For 12 point defects in crystals that contain gold we calculated the maximum shift of a host atom and outward shift of the neighbours with PBEsol in Quantum ESPRESSO 7.5, and the results are gathered in the table below.

```json
[
  {"crystal": "Ag3Au", "crystal structure": "P-6m2", "defect": "Au-on-Ag antisite (next to 12 Ag), cell of 36 atoms", "max. shift of a host atom (Å)": 0.004, "mean outward shift of neighbours (Å)": 0.003},
  {"crystal": "CsAuCl3", "crystal structure": "I4/mmm", "defect": "Cl-on-Au antisite (4-fold site), cell of 30 atoms", "max. shift of a host atom (Å)": 0.439, "mean outward shift of neighbours (Å)": 0.439},
  {"crystal": "Co3Au", "crystal structure": "Cu3Au type", "defect": "Au-on-Co antisite, cell of 32 atoms", "max. shift of a host atom (Å)": 0.106, "mean outward shift of neighbours (Å)": 0.085},
  {"crystal": "Mg6AgAu", "crystal structure": "P4/mmm", "defect": "Mg-on-Au antisite, cell of 32 atoms", "max. shift of a host atom (Å)": 0.102, "mean outward shift of neighbours (Å)": 0.087},
  {"crystal": "Au3Pd", "crystal structure": "I4/mmm", "defect": "Au vacancy (site 1 of 2), cell of 31 atoms", "max. shift of a host atom (Å)": 0.064, "mean outward shift of neighbours (Å)": -0.044},
  {"crystal": "V2CrAuO7", "crystal structure": "C2", "defect": "O vacancy (next to 1 Au, 1 Cr and 1 V), cell of 32 atoms", "max. shift of a host atom (Å)": 1.421, "mean outward shift of neighbours (Å)": -0.360},
  {"crystal": "GaAu5", "crystal structure": "R32", "defect": "Au vacancy (next to 10 Au and 2 Ga), cell of 23 atoms", "max. shift of a host atom (Å)": 0.166, "mean outward shift of neighbours (Å)": -0.073},
  {"crystal": "Au2O3", "crystal structure": "Fdd2", "defect": "O vacancy (2-fold site), cell of 29 atoms", "max. shift of a host atom (Å)": 0.208, "mean outward shift of neighbours (Å)": -0.172},
  {"crystal": "InAuO2", "crystal structure": "R-3m", "defect": "Au-on-In antisite, cell of 28 atoms", "max. shift of a host atom (Å)": 0.069, "mean outward shift of neighbours (Å)": 0.069},
  {"crystal": "Au2PbP2", "crystal structure": "Cmcm", "defect": "P-on-Au antisite (3-fold site), cell of 30 atoms", "max. shift of a host atom (Å)": 0.116, "mean outward shift of neighbours (Å)": 0.050},
  {"crystal": "RbIn6Au4", "crystal structure": "P-6m2", "defect": "Au-on-In antisite (4-fold site), cell of 33 atoms", "max. shift of a host atom (Å)": 0.113, "mean outward shift of neighbours (Å)": 0.046},
  {"crystal": "In4AuPt", "crystal structure": "R-3m", "defect": "Au-on-Pt antisite, cell of 24 atoms", "max. shift of a host atom (Å)": 0.052, "mean outward shift of neighbours (Å)": 0.051}
]
```

No clear trend links the maximum shift of a host atom to the outward shift of the neighbours in the data shown here. Splitting the table helps here: the 3 crystals that contain oxygen reach a mean outward shift of the neighbours of -0.154 Å, and the remaining ones 0.072 Å.